Table of density and mean nearest-neighbour distance for crystals of three elements

We calculated the density and mean nearest-neighbour distance of 13 crystals of three elements with SevenNet-l3i5. The calculations were run in SevenNet 0.13.0, and the results are collected in the table below. The mean atomic mass is not a result of the calculations. It follows directly from the chemical formula.

| crystal | structure | mean atomic mass (u) | density (g/cm³) | mean nearest-neighbour distance (Å) |
|---|---|---|---|---|
| Si2GeC3 | P3m1 | 27.47 | 3.957 | 1.800 |
| Si2Te3S | C2 | 78.50 | 3.979 | 2.357 |
| Ga2InP3 | Cm | 57.86 | 4.249 | 2.411 |
| Ti2GeO4 | spinel | 33.19 | 4.497 | 2.097 |
| YAl2Ni | Cmcm | 50.39 | 4.676 | 2.555 |
| MoTeO6 | I4/m | 39.94 | 4.932 | 1.916 |
| HfTi3O8 | P2/m | 37.51 | 5.566 | 1.991 |
| Sn7Se5S2 | C2/m | 92.14 | 5.678 | 2.962 |
| Ga4AsN3 | Pmm2 | 49.48 | 5.875 | 2.043 |
| Cd2TeS | P4/mmm | 96.12 | 6.387 | 2.905 |
| AgAsSe2 | R-3m | 85.18 | 6.444 | 2.772 |
| TiMoN2 | P-6m2 | 42.96 | 6.985 | 2.171 |
| MnFePt6 | P4/mmm | 160.16 | 17.836 | 2.747 |

As a rule, crystals with a larger mean nearest-neighbour distance also have a higher mean atomic mass, though the tendency is not strict. Ti2GeO4 and MoTeO6 show an exception. The mean nearest-neighbour distance is larger for Ti2GeO4 (2.097 Å, against 1.916 Å for MoTeO6), yet the mean atomic mass of Ti2GeO4 is lower: 33.19 u against 39.94 u. The largest mean nearest-neighbour distance in the table belongs to Sn7Se5S2 (2.962 Å). The smallest mean nearest-neighbour distance belongs to Si2GeC3 (1.800 Å).